### Overview of band gap, mean nearest-neighbour distance and density for crystals that contain titanium

I've put the band gap, mean nearest-neighbour distance and density of 8 crystals that contain titanium into the table below. The figures come from r2SCAN+D3(BJ) calculations run in the unnamed plane-wave code.

| crystal | structure | band gap (eV) | mean nearest-neighbour distance (Å) | density (g/cm³) |
|---|---|---|---|---|
| Ti4Al5Ag | P4/mmm | 0.000 | 2.801 | 4.6 |
| Ti2CuRu | P4mm | 0.000 | 2.561 | 7.7 |
| ZrTiSe3S3 | Pm | 0.745 | 2.386 | 4.6 |
| BaTiS4 | C2/c | 1.579 | 2.324 | 3.2 |
| BaTiO3 | P4mm | 2.243 | 2.085 | 6.0 |
| SrTiO3 | P6_3/mmc | 2.249 | 2.078 | 5.0 |
| Ti3TeS5 | Cm | 0.194 | 2.457 | 3.9 |
| CaTiO3 | R3c | 3.179 | 1.969 | 4.0 |

The table suggests that the band gap tends to be smaller in crystals whose mean nearest-neighbour distance is larger, at least as a rule. Of all the crystals here, Ti4Al5Ag has the largest mean nearest-neighbour distance (2.801 Å) and CaTiO3 the smallest (1.969 Å).